Crystals that contain copper: elastic constant C11 and elastic constant C12

The rows hold 19 crystals that contain copper. Their elastic constant C11 and elastic constant C12 are calculated values, obtained with PBE in VASP. Unlike the other values, mean atomic mass is taken directly from the formula.

```json
[
  {"crystal": "CuIr", "structure": "P4/mmm", "C11 (GPa)": 354.2, "C12 (GPa)": 185.17, "mean atomic mass (u)": 128},
  {"crystal": "Zn2CuAu", "structure": "Heusler", "C11 (GPa)": 113.8, "C12 (GPa)": 116.53, "mean atomic mass (u)": 98},
  {"crystal": "NaCuHg", "structure": "P-6m2", "C11 (GPa)": 70.9, "C12 (GPa)": 41.95, "mean atomic mass (u)": 96},
  {"crystal": "CuRu3", "structure": "P-6m2", "C11 (GPa)": 483.1, "C12 (GPa)": 158.22, "mean atomic mass (u)": 92},
  {"crystal": "InCuSe2", "structure": "P6_3/mmc", "C11 (GPa)": 51.1, "C12 (GPa)": 27.03, "mean atomic mass (u)": 84},
  {"crystal": "Na3CuI4", "structure": "P-43m", "C11 (GPa)": 17.1, "C12 (GPa)": 12.97, "mean atomic mass (u)": 80},
  {"crystal": "Zn2CuAg", "structure": "P4/mmm", "C11 (GPa)": 113.4, "C12 (GPa)": 94.96, "mean atomic mass (u)": 76},
  {"crystal": "Cu2Se", "structure": "antifluorite", "C11 (GPa)": 84.3, "C12 (GPa)": 80.53, "mean atomic mass (u)": 69},
  {"crystal": "ZnCu", "structure": "CsCl type", "C11 (GPa)": 122.7, "C12 (GPa)": 110.11, "mean atomic mass (u)": 64},
  {"crystal": "AlCuRu", "structure": "half-Heusler", "C11 (GPa)": 133.7, "C12 (GPa)": 121.60, "mean atomic mass (u)": 64},
  {"crystal": "CoCu2", "structure": "fluorite", "C11 (GPa)": 106.7, "C12 (GPa)": 104.19, "mean atomic mass (u)": 62},
  {"crystal": "CuAgCl2", "structure": "P4/mmm", "C11 (GPa)": 56.0, "C12 (GPa)": 42.21, "mean atomic mass (u)": 61},
  {"crystal": "CuAgCl2", "structure": "R3m", "C11 (GPa)": 41.4, "C12 (GPa)": 27.98, "mean atomic mass (u)": 61},
  {"crystal": "InCu3O2", "structure": "R-3m", "C11 (GPa)": 64.7, "C12 (GPa)": 37.02, "mean atomic mass (u)": 56},
  {"crystal": "GaCuO2", "structure": "P6_3/mmc", "C11 (GPa)": 219.8, "C12 (GPa)": 79.00, "mean atomic mass (u)": 41},
  {"crystal": "MgCu2N2", "structure": "P-3m1", "C11 (GPa)": 209.0, "C12 (GPa)": 99.31, "mean atomic mass (u)": 36},
  {"crystal": "Na3CuCl4", "structure": "P-43m", "C11 (GPa)": 25.5, "C12 (GPa)": 20.54, "mean atomic mass (u)": 34},
  {"crystal": "Ti2GaCuO6", "structure": "R3", "C11 (GPa)": 298.7, "C12 (GPa)": 154.90, "mean atomic mass (u)": 32},
  {"crystal": "ZnCuH3", "structure": "cubic perovskite", "C11 (GPa)": 59.2, "C12 (GPa)": 76.05, "mean atomic mass (u)": 26}
]
```

Crystals with a higher elastic constant C11 tend to have a higher elastic constant C12. GaCuO2 and Zn2CuAu go against this. GaCuO2 has the higher elastic constant C11 (219.8 GPa against 113.8 GPa) but the lower elastic constant C12 (79.00 GPa against 116.53 GPa). The mean elastic constant C11 is 37.8 GPa for the 3 crystals that contain sodium, and 157.0 GPa for the rest. The elastic constant C11 ranges from 17.1 GPa for Na3CuI4 to 483.1 GPa for CuRu3.